### Computed density of states near the Fermi level and Fermi velocity for crystals that contain magnesium

We calculate the density of states near the Fermi level and Fermi velocity of 14 crystals that contain magnesium with PBE, using CP2K, and collect the results in the table below. All crystal structures are relaxed beforehand with PBEsol. The mean atomic mass follows from the formula alone and is not a result of the calculations.

\begin{tabular}{lrrrr}
\hline
crystal & structure & mean atomic mass (u) & DOS within 0.2 eV of the Fermi level (states/eV per atom) & mean Fermi velocity (×10⁵ m/s) \\
\hline
MgCuBi & half-Heusler & 98.94 & 0.20 & 8.281 \\
MgAg3 & I4/mmm & 86.98 & 0.28 & 13.418 \\
MgAg & CsCl type & 66.09 & 0.28 & 12.898 \\
MgAg3 & Cu3Au type & 86.98 & 0.28 & 12.447 \\
MgZnAgSb & F-43m & 79.83 & 0.34 & 9.344 \\
MgZnAgGe & F-43m & 67.55 & 0.45 & 9.924 \\
MgCdAgSn & F-43m & 90.82 & 0.46 & 11.035 \\
MgNi2Sn & Heusler & 65.10 & 0.50 & 6.471 \\
LuYMgAl & F-43m & 78.79 & 0.56 & 3.960 \\
MgNbPBr & Pmm2 & 57.02 & 0.61 & 3.605 \\
MgVPBr & Pmm2 & 46.53 & 0.62 & 2.297 \\
MgNiPBr & Pmm2 & 48.47 & 0.70 & 3.236 \\
LaMgGa & P-6m2 & 77.65 & 0.88 & 3.216 \\
MgPd3 & Cu3Au type & 85.89 & 0.98 & 3.577 \\
\hline
\end{tabular}

A higher density of states near the Fermi level largely goes together with a lower Fermi velocity, though not for every pair of crystals. MgCdAgSn departs from this trend: its density of states near the Fermi level is higher than that of MgCuBi (0.46 states/eV per atom against 0.20 states/eV per atom), yet its Fermi velocity is higher (11.035 ×10⁵ m/s against 8.281 ×10⁵ m/s). MgPd3 also departs from the trend. It has the higher density of states near the Fermi level (0.98 states/eV per atom against 0.62 states/eV per atom for MgVPBr), yet its Fermi velocity is higher (3.577 ×10⁵ m/s against 2.297 ×10⁵ m/s). MgPd3 has the highest density of states near the Fermi level in the table (0.98 states/eV per atom), and MgCuBi has the lowest density of states near the Fermi level (0.20 states/eV per atom).